**Density of states near the Fermi level and net spin moment per atom of crystals of space group P4/mmm**

The table lists the density of states near the Fermi level and net spin moment per atom of 9 crystals of space group P4/mmm, calculated with PBEsol in FLEUR. The mean atomic mass is not a calculated result but follows from the formula.

\begin{tabular}{lrrr}
\hline
crystal & DOS within 0.2 eV of the Fermi level (states/eV per atom) & mean atomic mass (u) & net moment per atom (μB) \\
\hline
Ho2ZnPd & 8.6 & 125 & 1.8 \\
Co2NiAg & 1.4 & 71 & 1.0 \\
Fe5Co2Ni2Pd & 1.1 & 62 & 1.9 \\
MnZn2 & 0.8 & 62 & 0.9 \\
Mn2CoAu & 0.5 & 91 & 2.2 \\
MnCo7 & 1.5 & 58 & 1.3 \\
KVO2 & 0.7 & 31 & 0.5 \\
ScTiCu2 & 1.1 & 55 & 0.1 \\
SrFeSiO2 & 0.5 & 41 & 0.5 \\
\hline
\end{tabular}

- Across the table, the net spin moment per atom tends to be larger in crystals whose mean atomic mass is higher.
- Co2NiAg and Fe5Co2Ni2Pd go against this tendency. The mean atomic mass of Co2NiAg is higher (71 u against 62 u), yet its net spin moment per atom is smaller: 1.0 μB against 1.9 μB.
- The 4 crystals that contain cobalt have a mean net spin moment per atom of 1.6 μB, the others one of 0.8 μB.
- Mn2CoAu has the largest net spin moment per atom, 2.2 μB, while ScTiCu2 has the smallest, 0.1 μB.